The table lists the Debye temperatures of 15 crystals of space group Cm, calculated with PET-OMAD-S in UPET. One column is not a calculated result: the mean atomic mass, which is fixed by the formula.

| crystal | mean atomic mass (u) | elastic Debye temperature (K) |
|---|---|---|
| Cu2HgSnSeS3 | 77.7 | 227.9 |
| Zn5CdTe2Se3S | 80.3 | 240.1 |
| Al2Ga2Se5S | 62.0 | 265.5 |
| TaAgW3 | 168.1 | 276.9 |
| SiGe11 | 68.9 | 329.9 |
| Al5GaInAs6P | 57.1 | 339.3 |
| Ta4Nb2AsPC4 | 88.6 | 363.9 |
| Mg5TeSe2S2 | 47.1 | 395.9 |
| Al3As2P | 43.6 | 400.0 |
| Al8AsP7 | 31.7 | 458.4 |
| NbWSi2Ge2 | 79.7 | 507.6 |
| Y2Sc3InN6 | 42.6 | 644.0 |
| Sc5AlN6 | 28.0 | 648.9 |
| Si4GeSnC4 | 35.2 | 682.4 |
| Al3GaB2N6 | 21.4 | 779.4 |

On the whole, the mean atomic mass is lower where the Debye temperature is higher. Compare Ta4Nb2AsPC4 with Al2Ga2Se5S. The Debye temperature of Ta4Nb2AsPC4 is higher (363.9 K against 265.5 K), while its mean atomic mass is higher (88.6 u against 62.0 u). A second exception involves NbWSi2Ge2 and Al5GaInAs6P. NbWSi2Ge2 has the higher Debye temperature (507.6 K against 339.3 K), yet its mean atomic mass of 79.7 u is higher than the 57.1 u found for Al5GaInAs6P. Of all the crystals listed, Al3GaB2N6 has the highest Debye temperature (779.4 K) and Cu2HgSnSeS3 the lowest (227.9 K).